### Computed density, volume per atom, band gap and formation energy for crystals that contain selenium

Listed here are 9 crystals that contain selenium together with their density, volume per atom, band gap and formation energy. All values were obtained from PBEsol calculations carried out in Quantum ESPRESSO 7.5.

| crystal | structure | density (g/cm³) | volume per atom (Å³) | band gap (eV) | formation energy (eV/atom) |
|---|---|---|---|---|---|
| MgZnPbSe3 | P3m1 | 5.24 | 28.17 | 1.070 | −0.668 |
| K2ZrWSe6 | P4/mmm | 5.21 | 26.36 | 0.000 | −0.703 |
| PdSe | P4_2/m | 7.88 | 19.52 | 0.000 | −0.319 |
| Mg6Te5Se | Cm | 3.73 | 32.01 | 2.178 | −0.879 |
| Co3Ge2SeS | R3m | 7.51 | 13.68 | 0.000 | −0.253 |
| LiZr2BiSe6 | Pmm2 | 5.11 | 28.35 | 0.317 | −0.834 |
| Cu2SeO | R-3m | 7.54 | 12.23 | 0.000 | −0.230 |
| Mg6SeS5 | P31m | 2.31 | 23.09 | 3.139 | −1.392 |
| Au2Se3 | Fdd2 | 9.25 | 22.65 | 0.000 | 0.013 |

Of the crystals listed, Mg6Te5Se has the largest volume per atom, at 32.01 Å³, and Cu2SeO has the smallest, at 12.23 Å³. There is a general tendency for the volume per atom to be smaller when the formation energy is higher. The tendency does not hold for MgZnPbSe3 and Mg6SeS5: MgZnPbSe3 has the higher formation energy of the two, −0.668 eV/atom against −1.392 eV/atom, but its volume per atom, 28.17 Å³, is larger than that of Mg6SeS5, 23.09 Å³.

In most cases, PBEsol gives band gaps smaller than the measured ones.